## Crystals of space group Fm-3m, calculated band gap and volume per atom

The table lists the band gap and volume per atom of 20 crystals of space group Fm-3m, calculated with r2SCAN in VASP 6.6.1.

```
crystal     band gap (eV)  volume per atom (Å³)
Ba3Ca                0.00                  58.9
Rb2HfI6              2.44                  44.0
Cs2RbAsBr6           3.18                  40.2
Cs2NaYBr6            4.74                  36.4
Ba3WSe6              0.00                  33.0
Rb2LaAgCl6           3.99                  32.4
K2SeBr6              1.87                  32.0
Cs2NaInCl6           3.75                  29.4
Cs2InAgCl6           1.56                  29.0
Cs2NaScCl6           4.42                  28.9
Tl2WCl6              0.00                  26.4
Li6MnCl8             3.46                  18.0
Cs2NaAlF6            8.05                  15.8
NaTl2RhF6            2.36                  15.2
Ba2NbSnO6            0.00                  14.9
CoPt7                0.00                  14.9
Ba2CaMoO6            2.50                  14.8
SrSn2PbO6            2.20                  13.5
ZrTiPb2O6            2.78                  13.3
TaNi3                0.00                  12.2
```

The volume per atom ranges from 12.2 Å³ for TaNi3 to 58.9 Å³ for Ba3Ca. Among the crystals listed, the band gap gives no clear indication of the volume per atom. The 4 crystals in the table that contain oxygen differ in mean volume per atom from the others: 14.1 Å³ compared with 29.2 Å³.